Distance to the site's neighbours and change in volume per atom in a set of point defects in crystals that contain niobium

For 17 point defects in crystals that contain niobium, I calculated distance to the site's neighbours and change in volume per atom with PBEsol in VASP, and the table collects them.

\begin{tabular}{lrrrr}
\hline
crystal & crystal structure & defect & mean distance to neighbours (Å) & change in volume (\%) \\
\hline
NbMoN2 & Imm2 & 25\% S & 2.46 & 12.548 \\
Ti2NbCN2 & Immm & 25\% P & 2.38 & 9.691 \\
NbMo3CN3 & P3m1 & Se-doped, cell of 32 atoms & 2.39 & 4.244 \\
TaNb3Se8 & P2/m & Sb-doped, cell of 24 atoms & 2.79 & 3.700 \\
Zr4Nb2C3N3 & P-3m1 & 16.7\% P & 2.62 & 3.285 \\
Nb2O5 & C2/m & Zr-doped, cell of 28 atoms & 2.08 & 1.180 \\
NbAl10W & P312 & Hg-doped, cell of 48 atoms & 2.87 & 1.097 \\
ScNbSi2O8 & I-4m2 & Hf-doped, cell of 48 atoms & 2.18 & 1.020 \\
HfNbO4 & P-4m2 & Ta-doped, cell of 24 atoms & 1.91 & 0.573 \\
NbB2 & P6/mmm & 12.5\% C, +1.2\% biaxial strain in the (0001) plane & 1.75 & 0.548 \\
TaNbN & Cm & 11.1\% C & 2.15 & 0.447 \\
TaNb2N3 & Cm & C-doped, cell of 36 atoms & 2.22 & 0.227 \\
Nb2AsP & Imm2 & 11.1\% Se & 2.60 & 0.014 \\
Nb2AsC & P6\_3/mmc & N-doped, cell of 32 atoms & 2.20 & -0.227 \\
TaNb3P4 & Cm & 16.7\% Mo & 2.49 & -1.344 \\
NbRu3 & P4/mmm & 16.7\% Cu, −1.6\% biaxial strain in the (001) plane & 2.70 & -1.596 \\
NbP & WC type & 25\% Cr, +1.5\% biaxial strain in the (0001) plane & 2.46 & -3.652 \\
\hline
\end{tabular}

Hg-doped NbAl10W has the largest distance to the site's neighbours here (2.87 Å), and NbB2 with 12.5% C the smallest (1.75 Å). There's no obvious connection between change in volume per atom and distance to the site's neighbours in these numbers.